## Calculated Fermi velocity and density of states near the Fermi level for crystals of two elements

For 16 crystals of two elements, we calculated the Fermi velocity and density of states near the Fermi level with LDA (VWN), using FLEUR MaX-R8.1. The results are collected in the following table. For the geometry, we used structures that had already been relaxed with PBEsol. Unlike the other columns, the mean atomic mass is simply worked out from the formula.

```
crystal  structure  mean atomic mass (u)  mean Fermi velocity (×10⁵ m/s)  DOS within 0.2 eV of the Fermi level (states/eV per atom)
PdTe2    CdI2 type                 120.5                            6.65                                                      0.480
CoO      rock salt                  37.5                            1.54                                                      1.996
TaN      NiAs type                  97.5                            4.38                                                      0.172
LaI      NiAs type                 132.9                            3.77                                                      0.585
InCd        P4/nmm                 113.6                           10.65                                                      0.402
CoNi       WC type                  58.8                            3.10                                                      1.048
PtSi     CsCl type                 111.6                            9.50                                                      0.336
ZnCu     CsCl type                  64.5                           13.58                                                      0.244
CoPt2       I4/mmm                 149.7                            4.08                                                      1.013
MnPt          R-3m                 125.0                            3.32                                                      1.197
NbMo3       P4/mmm                  95.2                            7.27                                                      0.501
LiAl         Fd-3m                  17.0                            5.48                                                      0.177
SrCd     CsCl type                 100.0                            5.79                                                      0.676
HfV        WC type                 114.7                            2.27                                                      1.541
LaMg     CsCl type                  81.6                            3.73                                                      1.019
AlCo       WC type                  43.0                            4.19                                                      0.721
```

Crystals with a higher density of states near the Fermi level mostly have a lower Fermi velocity. An exception: InCd has a density of states near the Fermi level of 0.402 states/eV per atom and TaN one of 0.172 states/eV per atom, so the density of states near the Fermi level of InCd is higher. Even so, the Fermi velocity of InCd (10.65 ×10⁵ m/s) is higher than that of TaN (4.38 ×10⁵ m/s). Of all crystals here, CoO comes out with the lowest Fermi velocity, 1.54 ×10⁵ m/s. At the other end is ZnCu, with 13.58 ×10⁵ m/s.